Below are the change in volume per atom, distance to the site's neighbours and maximum gap near the Fermi level of 14 point defects in crystals that contain zinc. All values were calculated with PBEsol using the unnamed plane-wave code.

```
crystal	crystal structure	defect	change in volume (%)	mean distance to neighbours (Å)	max. gap near the Fermi level (eV)
ZnSnF6	R-3	Pb-doped, cell of 32 atoms	1.045	2.08	2.8
ZnMoO4	P2/c	Ga-doped, cell of 24 atoms	-1.092	2.01	2.2
ZnS	zinc blende	Se-doped, cell of 32 atoms	0.962	2.41	2.0
Zn2PN3	Cmc2_1	25% Sb	5.697	1.97	1.7
Mg2Zn3Te5	R3m	P-doped, cell of 40 atoms	-1.797	2.46	1.4
MgZn4O5	C2/m	Al-doped, cell of 30 atoms	0.865	1.97	1.3
ZnTe	wurtzite	Na-doped, cell of 36 atoms	1.546	2.87	1.2
ZnSe	wurtzite	5.56% As	-0.141	2.38	1.1
MgZn3O4	P-4m2	F-doped, cell of 32 atoms	1.910	2.16	1.0
MgZnO2	Cm	Cu-doped, cell of 32 atoms	-0.188	1.98	0.8
ZnCu2SiSe4	Pmn2_1	Cd-doped, cell of 32 atoms	1.450	2.62	0.5
ZnCu2GeS4	Pmn2_1	12.5% Ga	0.596	2.31	0.4
Sr2ZnBiP	P2_1/m	Sb-doped, cell of 30 atoms	-0.525	2.64	0.2
Zn5TeSe4	I-4m2	20% Sb	8.148	2.97	0.2
```

Of all entries, Zn5TeSe4 with 20% Sb has the largest change in volume per atom, at 8.148 %, and P-doped Mg2Zn3Te5 the smallest, at -1.797 %. No clear relation between change in volume per atom and distance to the site's neighbours can be seen in this table. Of the crystals in the table, 3 contain selenium. Their mean change in volume per atom is 3.152 %, while the remaining ones average 0.820 %.